**Computed volume per atom, transverse speed of sound and Poisson's ratio of crystals that contain nickel**

The table below lists the volume per atom, transverse speed of sound and Poisson's ratio of 9 crystals that contain nickel, all calculated with PET-OMat-S in UPET 0.3.1.

```
crystal	structure	volume per atom (Å³)	transverse speed of sound (km/s)	Poisson's ratio
Ni2RuGe6	P-3m1	16.2	1.89	0.391
Zr2HfAl3Ni3	Amm2	15.9	2.85	0.308
Ni2Pd2Si3Ge	Pm	14.0	2.68	0.338
CoNiPd2Pt2	P2_1/m	14.0	2.27	0.322
CoNi3Pt4	P4mm	13.4	2.24	0.328
CoNiSiGe	Pmn2_1	12.7	3.05	0.319
Al4Ni3Ru	Im-3m	12.4	3.52	0.299
VCo3NiMo	C2	11.8	3.07	0.323
CoNi3H4	Pm-3m	6.4	2.74	0.373
```

Of all the entries, Ni2RuGe6 comes out with the highest Poisson's ratio (0.391) and Al4Ni3Ru with the lowest Poisson's ratio (0.299). A higher transverse speed of sound tends to go with a lower Poisson's ratio, although not in every case. Comparing VCo3NiMo and Zr2HfAl3Ni3 shows an exception. The transverse speed of sound is higher for VCo3NiMo (3.07 km/s) than for Zr2HfAl3Ni3 (2.85 km/s). The Poisson's ratio, however, is higher for VCo3NiMo (0.323) than for Zr2HfAl3Ni3 (0.308).